The table lists the minimum optical phonon frequency, mean nearest-neighbour distance, density and maximum zone-centre phonon frequency without LO shift of 7 crystals of space group Cmmm. All values were calculated with PET-MAD-S 1.6 in UPET.

| crystal | min. optical phonon at Γ (cm⁻¹) | mean nearest-neighbour distance (Å) | density (g/cm³) | max. phonon at Γ, no LO shift (cm⁻¹) |
|---|---|---|---|---|
| IrWO4 | 103.3 | 1.968 | 11.1 | 730.40 |
| ScTl4AgH8 | −492.0 | 2.080 | 6.9 | 1704.04 |
| NbBiSe4 | −117.0 | 2.623 | 6.1 | 220.75 |
| NbSbSe4 | −117.1 | 2.611 | 5.5 | 217.62 |
| NbAsSe4 | −133.0 | 2.578 | 5.4 | 228.64 |
| In4Br3Cl | −35.6 | 3.374 | 5.0 | 112.25 |
| VGaS4 | −127.0 | 2.323 | 3.7 | 404.61 |

The maximum zone-centre phonon frequency without LO shift ranges from 112.25 cm⁻¹ for In4Br3Cl to 1704.04 cm⁻¹ for ScTl4AgH8. The mean nearest-neighbour distance and the maximum zone-centre phonon frequency without LO shift tend to move in opposite directions. A larger mean nearest-neighbour distance usually goes with a lower maximum zone-centre phonon frequency without LO shift. ScTl4AgH8 and IrWO4 go against this trend. ScTl4AgH8 has the larger mean nearest-neighbour distance of the two, 2.080 Å against 1.968 Å. Yet its maximum zone-centre phonon frequency without LO shift is higher: 1704.04 cm⁻¹ against 730.40 cm⁻¹. In the table, a negative frequency stands for an imaginary one. An imaginary frequency means the structure is not stable in this form.